### Change in volume per atom, maximum atomic spin moment and gap between filled and empty levels for a set of point defects in crystals that contain magnesium

The change in volume per atom, maximum atomic spin moment and gap between filled and empty levels in the following table were computed in VASP with HSE06, for 6 point defects in crystals that contain magnesium.

| crystal | crystal structure | defect | change in volume (%) | max. spin moment of an atom (μB) | gap between filled and empty levels (eV) |
|---|---|---|---|---|---|
| MgZnO2 | I-42d | 25% Li, +0.75% biaxial strain in the (001) plane | −0.818 | 0.229 | 0.00 |
| Mg3BN3 | P4/mmm | C-doped, cell of 56 atoms | 0.846 | 0.291 | 0.00 |
| Mg2AlAgTe4 | I-42m | Sb-doped, cell of 40 atoms | 0.121 | 0.392 | 0.96 |
| MgO | rock salt | Ga-doped, cell of 32 atoms | 2.091 | 0.426 | 0.51 |
| MgZnSe2 | Cm | Ni-doped, +0.8% biaxial strain in the (10-10) plane, cell of 32 atoms | −0.283 | 1.617 | 1.96 |
| MgTe | wurtzite | Co-doped, cell of 48 atoms | −0.673 | 2.574 | 2.85 |

Crystals with a larger gap between filled and empty levels mostly have a larger maximum atomic spin moment as well. Compare Sb-doped Mg2AlAgTe4 and Ga-doped MgO: the gap between filled and empty levels is larger for Sb-doped Mg2AlAgTe4 (0.96 eV, against 0.51 eV), but the maximum atomic spin moment is smaller (0.392 μB, against 0.426 μB).